## Computed density of states near the Fermi level and lattice parameter c for crystals of space group P-62m that contain silicon

The table below lists the density of states near the Fermi level and lattice parameter c of 6 crystals of space group P-62m that contain silicon, as calculated with WC in SIESTA 5.4.2.

| crystal | DOS within 0.2 eV of the Fermi level (states/eV per atom) | c (Å) |
|---|---|---|
| Pd2Si | 0.20 | 3.42 |
| Ni2Si | 0.42 | 2.69 |
| NbReSi | 0.70 | 3.28 |
| NbMnSi | 0.71 | 3.46 |
| NbCrSi | 0.52 | 3.29 |
| Pt2Si | 0.20 | 3.54 |

Among all entries, the lattice parameter c is largest for Pt2Si, with 3.54 Å, and smallest for Ni2Si, with 2.69 Å. The values of lattice parameter c and density of states near the Fermi level do not appear to be related in any systematic way here. The series Ni2Si 2.69 Å, Pd2Si 3.42 Å, Pt2Si 3.54 Å differs only in one element, taken from successive rows of the same group. Its lattice parameter c rises throughout.